For 12 crystals of space group P-4m2, band gaps were calculated with TASK using GPAW and are tabulated below. Geometries come from a prior relaxation with PBE. The mean atomic mass column comes from the formula alone.

| crystal | mean atomic mass (u) | band gap (eV) |
|---|---|---|
| GaAlN2 | 31.18 | 3.94 |
| Mg2TeS | 52.07 | 3.47 |
| ScNbO4 | 33.64 | 2.58 |
| GaAlP2 | 39.66 | 2.35 |
| Zn2TeS | 72.60 | 2.23 |
| ZnCdSe2 | 83.93 | 2.12 |
| Ga2AsP | 61.34 | 2.01 |
| GaAlAs2 | 61.64 | 1.87 |
| Cd2TeS | 96.12 | 1.74 |
| ZnCdO2 | 52.45 | 1.08 |
| GaInAs2 | 83.60 | 0.56 |
| Hg2TeS | 140.21 | 0.00 |

The band gap ranges from 0.00 eV for Hg2TeS to 3.94 eV for GaAlN2. On the whole, the mean atomic mass is lower where the band gap is larger. ZnCdSe2 is an exception: its band gap is larger than that of ZnCdO2 (2.12 eV against 1.08 eV), yet its mean atomic mass is higher (83.93 u against 52.45 u).